Calculated mean nearest-neighbour distance and density for crystals that contain phosphorus

The table lists the mean nearest-neighbour distance and density of 10 crystals that contain phosphorus, as calculated with optB88-vdW in CP2K. Values of the mean atomic mass derive from the formula rather than from the calculations.

```
crystal      structure  mean nearest-neighbour distance (Å)  mean atomic mass (u)  density (g/cm³)
WMoP2I2         Pmc2_1                                2.549                  99.3             6.94
Al2GaP3           Imm2                                2.382                  36.1             2.86
GaIn3As3P         Pmm2                                2.555                  83.7             5.02
Ga5As2PN2           Cm                                2.148                  55.7             5.17
Al6SbP5           P3m1                                2.408                  36.5             2.73
Al3Ga3As4P2         Cm                                2.430                  54.3             3.96
Ga2PN              R3m                                2.098                  46.1             4.69
TaNb2P3           Immm                                2.504                  76.6             7.70
Sr2PCl            R-3m                                3.053                  60.4             3.34
BP           rock salt                                2.178                  20.9             3.36
```

A mean nearest-neighbour distance of 3.053 Å is calculated for Sr2PCl, the largest value in the table. The smallest, 2.098 Å, belongs to Ga2PN. Where the mean nearest-neighbour distance is larger, the mean atomic mass is usually higher too. Al6SbP5 does not follow this tendency. Compared with Ga5As2PN2, it has the larger mean nearest-neighbour distance (2.408 Å against 2.148 Å), but the lower mean atomic mass (36.5 u against 55.7 u). A further exception is found for Al2GaP3 and Ga2PN: the mean nearest-neighbour distance of Al2GaP3 is larger (2.382 Å against 2.098 Å), yet its mean atomic mass is lower than that of Ga2PN (36.1 u against 46.1 u). Ga5As2PN2 and BP have nearly the same mean nearest-neighbour distance (2.148 Å and 2.178 Å), but their mean atomic mass differs clearly (55.7 u and 20.9 u). The calculations do not indicate whether each crystal can be made, and some of those listed exist only on paper.